The following 10 crystals that contain zirconium are shown with Poisson's ratio and maximum zone-centre phonon frequency without LO shift. The calculations used PET-MAD-S 1.6 and were run in UPET 0.3.1. The mean atomic mass needs no calculation. The formula alone fixes it.

| crystal | mean atomic mass (u) | Poisson's ratio | max. phonon at Γ, no LO shift (cm⁻¹) |
|---|---|---|---|
| Zr3Nb2C5 (I4/mmm) | 52 | 0.210 | 616.97 |
| ScZrN2 (R-3m) | 41 | 0.202 | 581.65 |
| ZrTaB2 (R-3m) | 73 | 0.223 | 561.98 |
| Zr2RuC (P6_3/mmc) | 74 | 0.285 | 539.24 |
| Zr2HfNb2N5 (R3m) | 62 | 0.281 | 530.89 |
| Zr4Hf3N7 (C2/m) | 71 | 0.245 | 504.48 |
| MgZrAlIr (F-43m) | 84 | 0.305 | 329.68 |
| ZrTiGe2 (Amm2) | 71 | 0.341 | 266.25 |
| ZrNbMo2 (P2/m) | 94 | 0.340 | 234.68 |
| ZrTiSn2 (Pmn2_1) | 94 | 0.285 | 231.99 |

ZrTiGe2 has the highest Poisson's ratio in the table, 0.341. ScZrN2 has the lowest Poisson's ratio, 0.202. In general, the higher the Poisson's ratio, the lower the maximum zone-centre phonon frequency without LO shift. Compare Zr2RuC and Zr4Hf3N7. The Poisson's ratio is higher for Zr2RuC (0.285) than for Zr4Hf3N7 (0.245). The maximum zone-centre phonon frequency without LO shift is higher for Zr2RuC (539.24 cm⁻¹) than for Zr4Hf3N7 (504.48 cm⁻¹). ZrTiGe2 and ZrTiSn2 break the tendency too. ZrTiGe2 has the higher Poisson's ratio, 0.341 against 0.285. Yet its maximum zone-centre phonon frequency without LO shift is higher: 266.25 cm⁻¹ against 231.99 cm⁻¹.